Crystals that contain tellurium: Poisson's ratio, basal-plane thermal expansion coefficient at 300 K and elastic constant C44

Calculations with PET-OMAD-S in UPET 0.3.1 gave the Poisson's ratio, basal-plane thermal expansion coefficient at 300 K and elastic constant C44 of 7 crystals that contain tellurium, which are listed in the table.

| crystal | Poisson's ratio | basal-plane thermal expansion coefficient at 300 K (×10⁻⁶/K) | C44 (GPa) |
|---|---|---|---|
| Rb2HgSnTe4 (I-42m) | 0.2719 | 28 | 6.16 |
| YTlTe2 (R-3m) | 0.2594 | 26 | 27.87 |
| K2HgSnTe4 (I-42m) | 0.2996 | 24 | 4.61 |
| MgPbTeSe (R3m) | 0.2802 | 24 | 30.49 |
| Cd3SnTe4 (P4/mmm) | 0.3026 | 20 | 15.34 |
| LuTlTe2 (R-3m) | 0.2836 | 16 | 28.31 |
| MgZnTe2 (P3m1) | 0.3324 | 14 | 12.82 |

Of all entries, MgZnTe2 had the highest Poisson's ratio, at 0.3324, and YTlTe2 the lowest, at 0.2594. In most pairs of crystals, the one with the higher Poisson's ratio had the smaller basal-plane thermal expansion coefficient at 300 K. Rb2HgSnTe4 and YTlTe2 did not fit this. The Poisson's ratio of Rb2HgSnTe4 was higher (0.2719 against 0.2594), but its basal-plane thermal expansion coefficient at 300 K, 28 ×10⁻⁶/K, was larger than the 26 ×10⁻⁶/K of YTlTe2. Calculations of this kind do not show whether a crystal can be made, and some of the crystals here exist only on paper.